Calculated density and mean nearest-neighbour distance for crystals of space group Pnma

Values of density and mean nearest-neighbour distance for 8 crystals of space group Pnma are given below. They were computed with UPET 0.3.1 using PET-OMat-S.

| crystal | density (g/cm³) | mean nearest-neighbour distance (Å) |
|---|---|---|
| CaLiN | 2.35 | 2.199 |
| LiMgPO4 | 2.90 | 1.707 |
| Al3Ni | 3.95 | 2.441 |
| CoSi | 6.18 | 2.281 |
| YCoO3 | 6.20 | 2.002 |
| CoP | 6.51 | 2.205 |
| RuAs | 9.45 | 2.455 |
| GaPd2 | 10.40 | 2.577 |

- Mean nearest-neighbour distance and density tend to rise together across the table.
- The tendency does not hold for Al3Ni compared with YCoO3. Although Al3Ni has the larger mean nearest-neighbour distance (2.441 Å, against 2.002 Å for YCoO3), its density of 3.95 g/cm³ is lower than the 6.20 g/cm³ of YCoO3.
- Similar mean nearest-neighbour distance does not imply similar density: CaLiN has 2.199 Å and 2.35 g/cm³, CoP has 2.205 Å and 6.51 g/cm³.
- Density ranges from 2.35 g/cm³ for CaLiN to 10.40 g/cm³ for GaPd2.